Below are calculated heat capacity at 300 K, formation energy, effective hole mass and Young's modulus for 6 crystals that contain boron. The method throughout is PBEsol, and the code is VASP 6.6.1.

| crystal | structure | isobaric heat capacity at 300 K (J/(K·mol of atoms)) | formation energy (eV/atom) | hole mass (mₑ) | Young's modulus (GPa) |
|---|---|---|---|---|---|
| Ga3BP4 | P-43m | 21 | -0.282 | 0.33 | 160 |
| ScB3N4 | P-43m | 14 | -0.785 | 1.59 | 195 |
| GaB3N4 | P-43m | 12 | -0.869 | 0.68 | 574 |
| B2SbP | P-4m2 | 17 | 0.101 | 0.24 | 261 |
| LuBO3 | R-3c | 17 | -3.141 | 1.26 | 174 |
| GaBAs2 | P-4m2 | 21 | 0.012 | 0.16 | 163 |

The Young's modulus ranges from 160 GPa for Ga3BP4 up to 574 GPa for GaB3N4. The heat capacity at 300 K and the Young's modulus mostly move in opposite directions here, with a few crystals out of step. Take B2SbP (heat capacity at 300 K 17 J/(K·mol of atoms), Young's modulus 261 GPa) and ScB3N4 (heat capacity at 300 K 14 J/(K·mol of atoms), Young's modulus 195 GPa). The first has the higher heat capacity at 300 K, but its Young's modulus is higher, which goes against the trend.